The lattice parameter a and maximum zone-centre phonon frequency without LO shift of 14 crystals of space group I-42d were calculated with PET-OMat-S+D3(BJ) in UPET 0.3.1 and are gathered in the table that follows.

```json
[
  {"crystal": "In2GeTe", "a (Å)": 6.379, "max. phonon at Γ, no LO shift (cm⁻¹)": 236},
  {"crystal": "Hf2InPt2Sb", "a (Å)": 6.309, "max. phonon at Γ, no LO shift (cm⁻¹)": 196},
  {"crystal": "Ti2GaPt2Sb", "a (Å)": 6.057, "max. phonon at Γ, no LO shift (cm⁻¹)": 294},
  {"crystal": "MgGeAs2", "a (Å)": 5.953, "max. phonon at Γ, no LO shift (cm⁻¹)": 296},
  {"crystal": "CdSiAs2", "a (Å)": 5.913, "max. phonon at Γ, no LO shift (cm⁻¹)": 387},
  {"crystal": "Zn2TeSe", "a (Å)": 5.877, "max. phonon at Γ, no LO shift (cm⁻¹)": 215},
  {"crystal": "ZnSnAs2", "a (Å)": 5.850, "max. phonon at Γ, no LO shift (cm⁻¹)": 242},
  {"crystal": "InCuSe2", "a (Å)": 5.784, "max. phonon at Γ, no LO shift (cm⁻¹)": 212},
  {"crystal": "SiSe2", "a (Å)": 5.758, "max. phonon at Γ, no LO shift (cm⁻¹)": 440},
  {"crystal": "GaCuSe2", "a (Å)": 5.601, "max. phonon at Γ, no LO shift (cm⁻¹)": 245},
  {"crystal": "AgBS2", "a (Å)": 5.432, "max. phonon at Γ, no LO shift (cm⁻¹)": 650},
  {"crystal": "SiS2", "a (Å)": 5.419, "max. phonon at Γ, no LO shift (cm⁻¹)": 542},
  {"crystal": "LiBS2", "a (Å)": 5.319, "max. phonon at Γ, no LO shift (cm⁻¹)": 697},
  {"crystal": "SiO2", "a (Å)": 4.906, "max. phonon at Γ, no LO shift (cm⁻¹)": 1081}
]
```

At 1081 cm⁻¹, the maximum zone-centre phonon frequency without LO shift of SiO2 is the highest listed, whereas that of Hf2InPt2Sb, at 196 cm⁻¹, is the lowest. As a rule, though with exceptions, a crystal whose lattice parameter a is larger has a lower maximum zone-centre phonon frequency without LO shift.

Compare Ti2GaPt2Sb with InCuSe2. The former has the larger lattice parameter a, 6.057 Å against 5.784 Å, but its maximum zone-centre phonon frequency without LO shift is higher, 294 cm⁻¹ against 212 cm⁻¹. Replacing one element by the next one down its group lowers the maximum zone-centre phonon frequency without LO shift at every step: SiO2 1081 cm⁻¹, SiS2 542 cm⁻¹, SiSe2 440 cm⁻¹.